## Calculated lattice parameter c and volume per atom for crystals of the WC type

Using SIESTA 5.4.2, the lattice parameter c and volume per atom of the 8 crystals of the WC type collected in this table were computed with BLYP.

```
crystal  c (Å)  volume per atom (Å³)
MoP       3.23                  15.4
HfN       2.94                  12.5
TaN       2.93                  11.3
TaC       2.90                  12.0
MoN       2.89                  10.7
WC        2.88                  10.9
MoC       2.86                  10.9
VN        2.68                   9.0
```

Crystals with a larger volume per atom tend to have a larger lattice parameter c as well. An exception is MoC: its volume per atom (10.9 Å³) is larger than that of MoN (10.7 Å³), yet its lattice parameter c, 2.86 Å, is smaller than that of MoN (2.89 Å). With 15.4 Å³, MoP shows the largest volume per atom in the table, while the smallest volume per atom, 9.0 Å³, belongs to VN. Volumes from BLYP are usually slightly larger than measured, so the densities are slightly too low.